# Table of electron affinity, minimum direct gap and ionisation energy for films that contain silicon

Using PBE in CP2K, we calculate the electron affinity, minimum direct gap and ionisation energy for each of 18 films that contain silicon. The table shows the values.

| crystal | crystal structure | film | electron affinity (eV) | minimum direct gap (eV) | ionisation energy (eV) |
|---|---|---|---|---|---|
| SiO2(010) | Cc | 8.8 Å | 4.95 | 1.6 | 6.59 |
| CdSiN2(11-20) | R3m | 6.3 Å | 4.57 | 0.7 | 5.24 |
| SiSnC2(11-20) | P6_3mc | 8.4 Å | 4.46 | 0.4 | 4.81 |
| Si5Ge2C(100) | I-4 | 13.2 Å | 4.41 | 0.5 | 4.85 |
| SiGeO4(100) | P-42_1m | 4.4 Å | 4.31 | 3.7 | 8.04 |
| Si5SnC2(010) | Cm | 3.6 Å | 4.16 | 1.0 | 5.01 |
| Si3Ge(010) | Cc | 10.1 Å, H-capped | 3.93 | 0.3 | 4.23 |
| Si2Ge2PN3O2(100) | – | 10 Å, P at the surface | 3.75 | 1.9 | 5.65 |
| SiGe2Sn(11-20) | R3m | 8.2 Å, H-capped | 3.63 | 1.2 | 4.62 |
| HfSiO4(110) | I4_1/amd | 9.4 Å | 3.58 | 4.4 | 8.02 |
| SiGe(100) | C2/m | 11.9 Å, H-capped | 3.45 | 1.0 | 4.43 |
| Si2Ge(100) | I-4m2 | 7.9 Å, H-capped | 3.44 | 1.2 | 4.67 |
| Si3GeSn2(100) | Imm2 | 4.1 Å, H-capped | 3.33 | 1.4 | 4.75 |
| MgSiN2(110) | I-42d | 9.8 Å | 2.80 | 2.8 | 5.40 |
| GeSiC2(110) | I-42d | 7.9 Å, H-capped | 2.51 | 2.4 | 4.83 |
| Y2Si2O7(110) | C2/m | 5.4 Å | 2.47 | 3.7 | 6.16 |
| SiC(110) | zinc blende | 6.2 Å, H-capped | 2.46 | 2.7 | 5.17 |
| K2SiF6(110) | Fm-3m | 5.8 Å | 1.59 | 6.7 | 8.31 |

Si3Ge(010) gives the smallest minimum direct gap we find in this table, 0.3 eV, while K2SiF6(110) gives the largest minimum direct gap, 6.7 eV. Crystals with a higher ionisation energy mostly have a larger minimum direct gap as well. CdSiN2(11-20) and Si3GeSn2(100) go against this tendency: CdSiN2(11-20) has the higher ionisation energy (5.24 eV against 4.75 eV), yet its minimum direct gap is smaller, 0.7 eV against 1.4 eV.